For 11 films that contain oxygen I calculated ionisation energy and band gap with HSEsol. The runs were done in the unnamed code, and the results are in the table. The structures had been relaxed with r2SCAN beforehand.

| crystal | crystal structure | film | ionisation energy (eV) | band gap (eV) |
|---|---|---|---|---|
| MgZn4O5(100) | C2/m | 8.7 Å | 5.517 | 0.834 |
| Cs2O(11-20) | R-3m | 6.2 Å | 2.920 | 1.715 |
| CdO(001) | P4_2/mnm | 7.2 Å | 6.596 | 1.764 |
| MgZnO2(010) | C2/m | 7.5 Å | 5.643 | 2.370 |
| Mg3Zn2CdO6(10-10) | P31m | 10.0 Å | 6.909 | 3.297 |
| TaVO5(010) | P2_1/m | 3.7 Å | 8.007 | 3.424 |
| NaIO4(001) | I4_1/a | 11.4 Å | 9.586 | 4.019 |
| LiNbO3(001) | C2/c | 19.6 Å | 7.229 | 4.110 |
| TiZnO3(0001) | R-3 | 18.4 Å | 7.431 | 4.795 |
| ThSiO4(110) | I4_1/amd | 5.0 Å | 7.900 | 5.309 |
| MgTiO3(0001) | R-3 | 9.2 Å | 6.835 | 5.331 |

Band gap ranges from 0.834 eV for MgZn4O5(100) to 5.331 eV for MgTiO3(0001). Band gap tends to follow ionisation energy: the entries with a higher ionisation energy mostly show a larger band gap. Compare TaVO5(010) with MgTiO3(0001): ionisation energy 8.007 eV against 6.835 eV, so TaVO5(010) has the higher ionisation energy. Its band gap, 3.424 eV, is still smaller than the 5.331 eV of MgTiO3(0001). TaVO5(010) and ThSiO4(110) have nearly the same ionisation energy (8.007 eV and 7.900 eV) but clearly different band gap (3.424 eV and 5.309 eV).